**Band gaps of crystals that contain magnesium**

The calculations cover 11 crystals that contain magnesium. They were run with PBE0@PBE in GPAW 26.7.0. The table collects the resulting band gaps. The geometries come from an earlier relaxation with r2SCAN. The column for mean atomic mass comes from the chemical formula alone.

| crystal | band gap (eV) | mean atomic mass (u) |
|---|---|---|
| MgCd4HgSe6 (Cm) | 2.021 | 95.7 |
| CaMgHN (I4_1md) | 3.440 | 19.8 |
| MgCdHgTe3 (P3m1) | 1.648 | 120.0 |
| MgCdHgTe3 (Imm2) | 1.912 | 120.0 |
| Mg2SiSnN4 (C2) | 4.122 | 31.4 |
| Mg3Zn3Cd2Te8 (Cmm2) | 2.927 | 94.7 |
| Mg4Si3GeN8 (P1) | 5.873 | 22.9 |
| Mg3CdO4 (P-4m2) | 3.910 | 31.2 |
| Mg3P2 (Pn-3m) | 2.414 | 27.0 |
| MgZnCd2Te4 (Pm) | 2.461 | 103.1 |
| MgGeO2 (R-3m) | 2.500 | 32.2 |

Crystals with a higher mean atomic mass mostly have a smaller band gap. This is a tendency, not a strict rule. Compare Mg3Zn3Cd2Te8 with Mg3P2. The mean atomic mass of Mg3Zn3Cd2Te8 is higher, 94.7 u against 27.0 u. But the band gap of Mg3Zn3Cd2Te8 is larger, 2.927 eV against 2.414 eV. Split the table into two groups. The 3 crystals that contain nitrogen average 4.478 eV in band gap. The rest average 2.474 eV.